Results for crystals of three elements: density and volume per atom

The following table holds results for 16 crystals of three elements, namely their density and volume per atom. These were computed with MS-B86bl in VASP. Unlike the other columns, the mean atomic mass needs no calculation, since it is fixed by the formula alone.

| crystal | density (g/cm³) | volume per atom (Å³) | mean atomic mass (u) |
|---|---|---|---|
| GaAlN2 (Pmn2_1) | 4.700 | 11.016 | 31.2 |
| TiSn3O8 (Immm) | 6.129 | 12.011 | 44.3 |
| SrZrO3 (I4/mcm) | 5.287 | 14.249 | 45.4 |
| TiPd3Si8 (Pm-3m) | 4.961 | 16.506 | 49.3 |
| NiPd3Si8 (Pm-3m) | 5.458 | 15.278 | 50.2 |
| CoPd3Si8 (Pm-3m) | 5.579 | 14.952 | 50.2 |
| RbCdF3 (cubic perovskite) | 4.571 | 18.517 | 51.0 |
| Ga2AsN (P-4m2) | 5.685 | 16.676 | 57.1 |
| Pd3PtSi8 (Pm-3m) | 6.396 | 15.988 | 61.6 |
| LaYN2 (P4/mmm) | 6.317 | 16.811 | 64.0 |
| Ba2CuO3 (Immm) | 6.136 | 17.420 | 64.4 |
| Mg3Te2Se (Immm) | 4.552 | 24.750 | 67.8 |
| TaNbN2 (P-3m1) | 11.618 | 10.786 | 75.5 |
| BaPbO3 (cubic perovskite) | 7.935 | 16.429 | 78.5 |
| Hf2AlN (R-3m) | 10.522 | 15.701 | 99.5 |
| Hg3Te2Se (Imm2) | 7.728 | 33.520 | 156.0 |

Across most of the table, the crystals with a higher mean atomic mass are also the ones with a higher density. One exception is Mg3Te2Se compared with TiSn3O8: its mean atomic mass is higher, 67.8 u against 44.3 u, but its density of 4.552 g/cm³ is lower than the 6.129 g/cm³ of TiSn3O8. That Mg3Te2Se is less dense than TiSn3O8 while having heavier atoms follows from the space they occupy. The volume per atom is 24.750 Å³ for Mg3Te2Se and 12.011 Å³ for TiSn3O8, and because density is mean atomic mass over volume per atom, the larger volume makes Mg3Te2Se the less dense one. Taken together, the 5 crystals in the table that contain nitrogen have a mean density of 7.768 g/cm³. For the other crystals, the mean is 5.885 g/cm³. Of the crystals in the table, TaNbN2 has the highest density, at 11.618 g/cm³, and Mg3Te2Se has the lowest, at 4.552 g/cm³.